Calculations with PBE in VASP were carried out for 16 films that contain phosphorus, and the resulting mean nearest-neighbour distance, density of states near the Fermi level and band gap are collected below.

| crystal | crystal structure | film | mean nearest-neighbour distance (Å) | DOS within 0.2 eV of the Fermi level (states/eV per atom) | band gap (eV) |
|---|---|---|---|---|---|
| Ga2SbP(11-20) | R-3m | 7.4 Å | 2.569 | 0.404 | 0.000 |
| B3SbP2(110) | – | 10 Å, Sb at the surface | 1.964 | 0.182 | 0.000 |
| ScP(001) | – | 11 Å, Sc at the surface | 2.619 | 0.135 | 0.000 |
| Ir2P(111) | antifluorite | 19.4 Å | 2.406 | 0.377 | 0.000 |
| CoWP(010) | Pnma | 3.8 Å | 2.299 | 1.040 | 0.000 |
| RuMoP(10-10) | P-62m | 10.5 Å | 2.354 | 0.947 | 0.000 |
| Ru2AsP(010) | Pmc2_1 | 19.5 Å | 2.305 | 0.546 | 0.000 |
| Ni3As4P2(111) | – | 10 Å, P at the surface | 2.488 | 0.384 | 0.000 |
| BaNi2P2(100) | I4/mmm | 5.9 Å | 2.441 | 0.636 | 0.000 |
| LaRu2P2(101) | I4/mmm | 7.6 Å | 2.470 | 0.813 | 0.000 |
| Mo3P2C(11-20) | – | 10 Å, C at the surface | 2.285 | 0.666 | 0.000 |
| TaNbAsP(11-20) | P3m1 | 5.1 Å | 2.539 | 0.595 | 0.000 |
| Hf2PN(11-20) | R-3m | 6.8 Å | 2.274 | 0.405 | 0.000 |
| TiMoP2(010) | Imm2 | 9.9 Å | 2.431 | 0.529 | 0.000 |
| WP2(100) | C2/m | 3.7 Å | 2.438 | 0.582 | 0.000 |
| MoP(11-20) | – | 10 Å, P at the surface | 2.427 | 0.899 | 0.000 |

The largest mean nearest-neighbour distance in the table is found for ScP(001) (2.619 Å), the smallest for B3SbP2(110) (1.964 Å). No consistent tendency linking the density of states near the Fermi level to the mean nearest-neighbour distance is observed in the table.